Listed here are 16 films with (110) faces that contain antimony together with their surface energy and mean nearest-neighbour distance. The values were computed with r2SCAN in the unnamed plane-wave code.

```
crystal	crystal structure	film	surface energy (J/m²)	mean nearest-neighbour distance (Å)
AuSbTe(110)	C2/c	12.6 Å	0.215	2.701
InSb(110)	zinc blende	7.0 Å	0.470	2.833
In2SbAs(110)	I-42d	8.9 Å	0.491	2.681
InAu3Sb2(110)	I4/mmm	5.6 Å	0.496	2.739
GaSb(110)	zinc blende	17.1 Å	0.563	2.645
GaAlSb2(110)	I-42d	17.4 Å	0.620	2.652
SrCu2Sb2(110)	P4/nmm	6.8 Å	0.639	2.748
Li2PtSb(110)	F-43m	9.0 Å	0.680	2.619
BeSnSb2(110)	I-42d	19.2 Å	0.700	2.543
YPtSb(110)	half-Heusler	13.9 Å	1.244	2.783
ScPdSb(110)	half-Heusler	11.1 Å	1.325	2.675
Hf2InPt2Sb(110)	I-42d	4.5 Å	1.694	2.625
Mg2SbN3(110)	Cmc2_1	15.4 Å	1.756	1.990
Ti2GaPt2Sb(110)	I-42d	6.4 Å	1.808	2.547
Hf2AlPt2Sb(110)	I-42d	6.6 Å	1.915	2.602
NbRuSb(110)	half-Heusler	10.9 Å	1.977	2.575
```

Among these crystals the mean nearest-neighbour distance is largest for InSb(110) (2.833 Å) and smallest for Mg2SbN3(110) (1.990 Å). The data indicate that a smaller mean nearest-neighbour distance is usually found alongside a higher surface energy. Against the tendency, YPtSb(110) shows a higher surface energy than GaSb(110) (1.244 J/m² against 0.563 J/m²) together with a larger mean nearest-neighbour distance (2.783 Å against 2.645 Å).